Results for films that contain aluminium: ionisation energy, electron affinity and minimum direct gap

For 16 films that contain aluminium, ionisation energy, electron affinity and minimum direct gap were calculated with PBEsol in VASP. The table sums up what came out. The crystal structures had been relaxed beforehand with PBE.

| crystal | crystal structure | film | ionisation energy (eV) | electron affinity (eV) | minimum direct gap (eV) |
|---|---|---|---|---|---|
| AlGaO3(100) | C2/m | 6.0 Å | 7.2 | 4.2 | 3.0 |
| LaAl2BiO6(100) | I-42m | 10.7 Å | 6.2 | 3.6 | 2.6 |
| AlInCdO4(11-20) | R3m | 8.4 Å | 5.9 | 4.8 | 1.1 |
| AlN(110) | zinc blende | 9.3 Å | 5.7 | 3.2 | 2.8 |
| AlP(110) | zinc blende | 11.7 Å | 5.7 | 4.5 | 1.6 |
| Al2AsP(11-20) | P3m1 | 7.9 Å | 5.7 | 3.9 | 1.8 |
| AlBiO3(11-20) | R3c | 8.1 Å | 5.4 | 2.5 | 2.8 |
| AlAs(110) | zinc blende | 16.2 Å | 5.3 | 4.4 | 1.5 |
| LiAlO2(11-20) | R-3m | 4.2 Å | 5.3 | 2.8 | 2.5 |
| Al2PN(11-20) | R3m | 7.0 Å | 5.3 | 4.0 | 1.3 |
| Al3AsN2(100) | Imm2 | 8.2 Å | 5.3 | 3.8 | 1.5 |
| InAlSb2(11-20) | P3m1 | 4.5 Å | 5.2 | 3.8 | 1.5 |
| AlGaInAs3(010) | Imm2 | 8.3 Å | 5.0 | 4.0 | 1.1 |
| Al5SbAs3P(010) | Imm2 | 8.2 Å | 5.0 | 4.3 | 1.1 |
| AlGa2In3As3P3(10-10) | P31m | 18.5 Å | 4.8 | 4.1 | 0.6 |
| YAl3N4(100) | C2/m | 9.9 Å | 3.9 | 2.7 | 1.3 |

Sorting by ionisation energy mostly sorts by minimum direct gap as well: crystals with a higher ionisation energy generally show a larger minimum direct gap. The trend breaks for AlInCdO4(11-20) and LiAlO2(11-20). With 5.9 eV against 5.3 eV, the ionisation energy of AlInCdO4(11-20) is higher, while its minimum direct gap of 1.1 eV is smaller than the 2.5 eV of LiAlO2(11-20). For minimum direct gap, the mean is 2.4 eV across the 5 crystals that contain oxygen and 1.5 eV across the others. The minimum direct gap is largest for AlGaO3(100), at 3.0 eV, and smallest for AlGa2In3As3P3(10-10), at 0.6 eV. Look at AlBiO3(11-20) and Al3AsN2(100): with ionisation energy at 5.4 eV and 5.3 eV they are close, yet the minimum direct gap is 2.8 eV for one and 1.5 eV for the other.